The table lists the ionisation energy and band gap of 10 films that contain tellurium. All values were calculated with PBE in VASP 6.6.1.

| crystal | crystal structure | film | ionisation energy (eV) | band gap (eV) |
|---|---|---|---|---|
| Mg2ZnTe2S(11-20) | P3m1 | 4.3 Å | 5.804 | 2.5 |
| Zn2CdTe3(11-20) | P3m1 | 4.5 Å | 5.429 | 2.2 |
| BeCdTeSe(11-20) | P3m1 | 10.4 Å | 5.514 | 1.7 |
| Zn5Te2SeS2(010) | Imm2 | 8.2 Å | 5.171 | 1.4 |
| Zn5TeS4(100) | I-4m2 | 6.0 Å | 5.042 | 1.3 |
| ZnHg4Te5(100) | I-4m2 | 4.6 Å | 5.084 | 1.3 |
| Hg5Te2Se2S(11-20) | R3m | 4.5 Å | 5.316 | 1.2 |
| ZnCdTeSe(11-20) | R3m | 15.3 Å | 5.418 | 1.1 |
| Al2TeC(11-20) | R3m | 7.3 Å | 4.678 | 0.8 |
| TiSnAs2Te2(100) | Imm2 | 3.6 Å | 4.903 | 0.6 |

The ionisation energy and the band gap tend to rise together. A higher ionisation energy is mostly found with a larger band gap. Against this tendency, the band gap of ZnCdTeSe(11-20) (1.1 eV) is smaller than that of Zn5TeS4(100) (1.3 eV), although ZnCdTeSe(11-20) has a higher ionisation energy (5.418 eV against 5.042 eV). The ionisation energy ranges from 4.678 eV for Al2TeC(11-20) to 5.804 eV for Mg2ZnTe2S(11-20). Compare Zn2CdTe3(11-20) and ZnCdTeSe(11-20). Their ionisation energy is close (5.429 eV, 5.418 eV). Their band gap clearly differs (2.2 eV, 1.1 eV).